The table below holds 15 crystals that contain aluminium. Its columns give the band gaps. The values come from calculations with r2SCAN in VASP. Before these calculations, all structures had been relaxed with PBE+D3(BJ). The mean atomic mass is not a calculated result. It follows directly from the formula.

| crystal | structure | mean atomic mass (u) | band gap (eV) |
|---|---|---|---|
| Al2B4PN5 | P3m1 | 16.5 | 0.000 |
| Al2CO | R3m | 20.5 | 0.000 |
| AlBP2 | P-6m2 | 24.9 | 0.000 |
| AlBP2 | P3m1 | 24.9 | 0.000 |
| AlB3P2N2 | P3m1 | 18.7 | 0.000 |
| AlB4P5 | Fmm2 | 22.5 | 0.410 |
| LiAlI4 | P-4m2 | 90.3 | 0.421 |
| Al3Ga5Se8 | P3m1 | 66.3 | 1.288 |
| Al2SeS | R3m | 41.2 | 1.571 |
| Al3B5N8 | Pm | 15.4 | 1.788 |
| YAl2N3 | P-3m1 | 30.8 | 1.835 |
| GaAlN2 | P-6m2 | 31.2 | 2.024 |
| AlBiO3 | cubic perovskite | 56.8 | 2.054 |
| AlB4N5 | Fmm2 | 14.0 | 3.209 |
| AlB5N6 | Amm2 | 13.8 | 3.588 |

The mean band gap is 0.082 eV for the 5 crystals that contain phosphorus. It is 1.778 eV for the others. In this table, knowing the band gap of a crystal tells us little about its mean atomic mass.